Calculated electron affinity, minimum direct gap and ionisation energy of sheets that contain molybdenum

The table lists the electron affinity, minimum direct gap and ionisation energy of 6 sheets that contain molybdenum, calculated with PBE in GPAW 26.7.0. Before these calculations, the structures were relaxed with rev-vdW-DF2.

| crystal | form | electron affinity (eV) | minimum direct gap (eV) | ionisation energy (eV) |
|---|---|---|---|---|
| WMoO6 | 2 layers | 7.0 | 2.1 | 8.13 |
| MoO3 | single layer | 6.8 | 2.5 | 8.45 |
| MoS2 | 4 layers | 4.3 | 1.7 | 5.38 |
| MoSe2 | 2 layers | 4.0 | 1.5 | 5.14 |
| MoTe2 | 4 layers | 3.9 | 1.0 | 4.74 |
| WMoTe4 | single layer | 3.7 | 1.1 | 4.77 |

The minimum direct gap ranges from 1.0 eV for MoTe2 to 2.5 eV for MoO3. Every crystal holds the same rank in the ionisation energy as in the minimum direct gap.